### Change in volume per atom, distance to the site's neighbours and maximum atomic spin moment of point defects in crystals that contain aluminium

r2SCAN calculations in VASP supply the change in volume per atom, distance to the site's neighbours and maximum atomic spin moment for the 7 point defects in crystals that contain aluminium of this table.

| crystal | crystal structure | defect | change in volume (%) | mean distance to neighbours (Å) | max. spin moment of an atom (μB) |
|---|---|---|---|---|---|
| Li3AlH6 | R-3 | Hg-doped, cell of 40 atoms | 3.795 | 1.92 | 0.11 |
| AlN | wurtzite | 4.17% C | 0.740 | 1.96 | 0.32 |
| La2YAlO6 | R-3 | 16.7% N | 1.969 | 2.03 | 0.56 |
| GaAl3N4 | Cm | Cd-doped, cell of 32 atoms | 2.433 | 2.18 | 0.23 |
| AlBiO3 | R3c | Pb-doped, cell of 40 atoms | 6.691 | 2.26 | 0.25 |
| InAlN2 | P3m1 | 25% S | 13.101 | 2.56 | 0.20 |
| MnAlGe | P4/nmm | 12.5% Si | -0.811 | 2.58 | 2.61 |

Crystals with a larger maximum atomic spin moment tend to have a smaller change in volume per atom, though not in every case. Compared with AlN with 4.17% C, La2YAlO6 with 16.7% N has the larger maximum atomic spin moment (0.56 μB against 0.32 μB) and still the larger change in volume per atom (1.969 % against 0.740 %).